The table lists the distance to the site's neighbours, change in volume per atom and substitution energy of 6 tellurium-doped crystals that contain bromine, calculated with PBE+D3(BJ) in GPAW 26.7.0.

```
crystal	crystal structure	defect	mean distance to neighbours (Å)	change in volume (%)	substitution energy (eV)
CuIBr	P-4m2	Te-doped, cell of 24 atoms	2.519	-0.90	1.08
SiPBr	Ima2	Te-doped, cell of 30 atoms	2.583	-0.69	1.19
Ta2PdBr3N3	Cm	Te-doped, cell of 27 atoms	2.844	0.38	1.38
CdHgBr4	P-4m2	Te-doped, +0.75% biaxial strain in the (001) plane, cell of 24 atoms	2.708	0.28	1.72
Al2Se2BrCl	Pmm2	Te-doped, −1.2% biaxial strain in the (001) plane, cell of 24 atoms	2.620	1.82	2.48
MgBr2	CdI2 type	Te-doped, −0.5% biaxial strain in the (0001) plane, cell of 27 atoms	2.885	1.77	3.37
```

Crystals with larger changes in volume per atom mostly have higher substitution energies as well. Compare Te-doped Ta2PdBr3N3 and Te-doped CdHgBr4. With 0.38 %, the change in volume per atom of Te-doped Ta2PdBr3N3 is larger than the 0.28 % of Te-doped CdHgBr4, yet its substitution energy, 1.38 eV, is lower than 1.72 eV.